This table lists the net spin moment per atom and mean nearest-neighbour distance of 9 sheets that contain bromine. All values were calculated with LDA in SIESTA 5.4.2.

| crystal | form | net moment per atom (μB) | mean nearest-neighbour distance (Å) |
|---|---|---|---|
| MnBr2 | single layer | 1.667 | 2.63 |
| Zn3FeBr8 | single layer | 0.333 | 2.56 |
| FeBr2 | parallel, Br over Br | 1.333 | 2.55 |
| Zn3CoBr8 | single layer | 0.249 | 2.54 |
| Zn3NiBr8 | single layer | 0.167 | 2.52 |
| CdNi2Br6 | single layer | 0.444 | 2.51 |
| CoBr2 | single layer | 0.956 | 2.50 |
| NiBrCl | turned 180°, Cl over Ni | 0.666 | 2.39 |
| CrBrO | single layer | 1.000 | 2.10 |

Start with the extremes. MnBr2 has the largest mean nearest-neighbour distance in the table, at 2.63 Å. CrBrO has the smallest, at 2.10 Å. Now compare mean nearest-neighbour distance and net spin moment per atom. In this table there is no clear relation between them. Take Zn3NiBr8 and CoBr2. By mean nearest-neighbour distance they are almost twins, at 2.52 Å and 2.50 Å. By net spin moment per atom they differ clearly, at 0.167 μB and 0.956 μB.